For 6 crystals that contain hydrogen we calculated the minimum direct gaps with r2SCAN+D4, using VASP. The results are collected in the table below. Structural relaxation was done separately, with PBE+D3(BJ), ahead of the calculations reported here. The mean atomic mass follows from the formula, so it does not depend on the method used.

```
crystal   structure  mean atomic mass (u)  minimum direct gap (eV)
H2O        I4_1/amd                     6                    6.276
MgH2O2        P-3m1                    12                    5.141
SrH4O3       Pmc2_1                    17                    5.016
CaHBr        P4/nmm                    40                    4.431
CaCdH4O4       P2/m                    22                    3.308
LuAgH2F2        R3m                    54                    3.046
```

The table shows an inverse tendency between minimum direct gap and mean atomic mass. A larger minimum direct gap mostly comes with a lower mean atomic mass. CaHBr and CaCdH4O4 go against this tendency. The minimum direct gap of CaHBr (4.431 eV) is larger than that of CaCdH4O4 (3.308 eV), yet its mean atomic mass (40 u) is higher than the mean atomic mass of CaCdH4O4 (22 u). The largest minimum direct gap in the table belongs to H2O, and the smallest minimum direct gap belongs to LuAgH2F2.